Each row of the table belongs to one of 9 crystals that contain zirconium and shows its Young's modulus, elastic constant C33 and Poisson's ratio, as the unnamed code calculates them with PBE+D3(BJ).

| crystal | structure | Young's modulus (GPa) | C33 (GPa) | Poisson's ratio |
|---|---|---|---|---|
| Zr4Te3Se3S2 | P3m1 | 41.95 | 36.89 | 0.3144 |
| Zr2Te3Se | P3m1 | 36.91 | 42.17 | 0.3233 |
| ZrS2 | CdI2 type | 67.36 | 45.66 | 0.2144 |
| Zr2SeS3 | P3m1 | 65.90 | 46.21 | 0.2148 |
| Zr2Hf3Se10 | P-3m1 | 65.04 | 47.39 | 0.2043 |
| Zr3HfSe8 | P-3m1 | 65.07 | 48.75 | 0.2053 |
| ZrTiSe2S2 | P-3m1 | 68.88 | 49.92 | 0.2023 |
| ZrTiSe4 | P-3m1 | 67.47 | 55.05 | 0.2093 |
| ZrTe2 | CdI2 type | 61.50 | 62.68 | 0.1974 |

- Crystals with a higher Poisson's ratio mostly have a lower elastic constant C33.
- The tendency does not hold for ZrTiSe4 and Zr2Hf3Se10. Although ZrTiSe4 has a higher Poisson's ratio (0.2093 against 0.2043), its elastic constant C33 is higher than that of Zr2Hf3Se10 (55.05 GPa against 47.39 GPa).
- The lowest Poisson's ratio belongs to ZrTe2 (0.1974), the highest Poisson's ratio to Zr2Te3Se (0.3233).
- The mean Poisson's ratio is 0.2784 among the 3 crystals that contain tellurium, compared with 0.2084 among the others.